# Crystals that contain indium, with calculated formation energy, Debye temperature, effective electron mass and minimum direct gap

The formation energy, Debye temperature, effective electron mass and minimum direct gap listed here for 6 crystals that contain indium are calculated values. We obtained them with PBEsol+D3 in SIESTA.

| crystal | structure | formation energy (eV/atom) | elastic Debye temperature (K) | electron mass (mₑ) | minimum direct gap (eV) |
|---|---|---|---|---|---|
| In3AsP2 | Imm2 | −0.2023 | 268.5 | 0.03 | 0.4 |
| In2HgS4 | I-4 | −0.6395 | 203.7 | 0.14 | 1.1 |
| LiInS2 | R-3m | −1.1296 | 393.6 | 0.45 | 1.7 |
| ZnIn2SnO6 | R3 | −1.6975 | 430.1 | 0.16 | 1.1 |
| LiInO2 | R-3m | −1.9223 | 456.6 | 0.31 | 2.5 |
| AlGaIn2O6 | P-6m2 | −2.1401 | 531.3 | 0.23 | 2.0 |

As a rule, the Debye temperature is lower where the formation energy is higher. This is a tendency, not a strict law. In3AsP2 and In2HgS4 are an example where the tendency fails: the formation energy of In3AsP2 is higher (−0.2023 eV/atom against −0.6395 eV/atom), and still its Debye temperature, 268.5 K, is higher than the 203.7 K found for In2HgS4. Of the crystals in the table, 3 contain oxygen. Their Debye temperature averages 472.7 K, while the other crystals average 288.6 K. Of the crystals listed, AlGaIn2O6 has the highest Debye temperature (531.3 K) and In2HgS4 the lowest (203.7 K).